Calculated substitution energy, density of states near the Fermi level, change in volume per atom and distance to the site's neighbours, titanium-doped crystals

Runs in the unnamed code with PBEsol gave the substitution energy, density of states near the Fermi level, change in volume per atom and distance to the site's neighbours of the 7 titanium-doped crystals listed in the table.

| crystal | crystal structure | defect | substitution energy (eV) | DOS within 0.4 eV of the Fermi level (states/eV per atom) | change in volume (%) | mean distance to neighbours (Å) |
|---|---|---|---|---|---|---|
| CoSi2 | fluorite | Ti-doped, cell of 24 atoms | 1.76 | 0.3 | 3.4 | 2.52 |
| TaC | rock salt | Ti-doped, cell of 54 atoms | -0.90 | 0.3 | -0.3 | 2.20 |
| AgPt3 | Cu3Au type | Ti-doped, cell of 32 atoms | -3.95 | 0.9 | -0.4 | 2.74 |
| ZrTa4C5 | C2/m | Ti-doped, cell of 30 atoms | -0.73 | 0.3 | -0.5 | 2.21 |
| TaNb2C3 | P2/m | Ti-doped, cell of 24 atoms | -0.70 | 0.3 | -0.7 | 2.20 |
| Cu3SbSe4 | I-42m | Ti-doped, cell of 32 atoms | -2.14 | 0.4 | -1.8 | 2.43 |
| ZrHfH4 | Imma | Ti-doped, cell of 24 atoms | 0.38 | 0.3 | -2.6 | 1.96 |

A higher substitution energy tended to go with a lower density of states near the Fermi level in this table. Ti-doped CoSi2 came out with the highest substitution energy (1.76 eV), while Ti-doped AgPt3 had the lowest substitution energy (-3.95 eV).

All defects were treated as neutral, and the energies refer to atoms exchanged with the pure elements.